Calculated values of the gap between filled and empty levels, distance to the site's neighbours and change in volume per atom are reported for 8 point defects in crystals that contain indium. VASP was used throughout, with HSE06 as the method.

| crystal | crystal structure | defect | gap between filled and empty levels (eV) | mean distance to neighbours (Å) | change in volume (%) |
|---|---|---|---|---|---|
| InAs | zinc blende | 3.7% B | 0.5 | 2.204 | -2.5 |
| In2Ge2O7 | C2/m | 25% Si | 4.1 | 1.637 | -2.1 |
| GaInO3 | P6_3/mmc | 25% Al | 3.3 | 1.890 | -1.6 |
| InAgSe2 | I-42d | Hg-doped, cell of 40 atoms | 0.0 | 2.659 | -0.2 |
| AlInAs2 | P3m1 | Si-doped, cell of 36 atoms | 0.0 | 2.473 | 0.1 |
| InSb | zinc blende | Y-doped, cell of 32 atoms | 0.7 | 2.974 | 1.2 |
| InGaZnO4 | R3m | Sb-doped, cell of 28 atoms | 1.7 | 2.274 | 1.8 |
| InCuO2 | R-3m | 12.5% S | 1.7 | 2.129 | 3.9 |

On the whole, crystals with a larger distance to the site's neighbours are found to have a smaller gap between filled and empty levels. An exception is found for Y-doped InSb and Si-doped AlInAs2. The distance to the site's neighbours of Y-doped InSb is larger (2.974 Å against 2.473 Å), yet its gap between filled and empty levels is larger (0.7 eV against 0.0 eV). For the 4 crystals that contain oxygen, the gap between filled and empty levels averages 2.7 eV, against 0.3 eV for all other entries.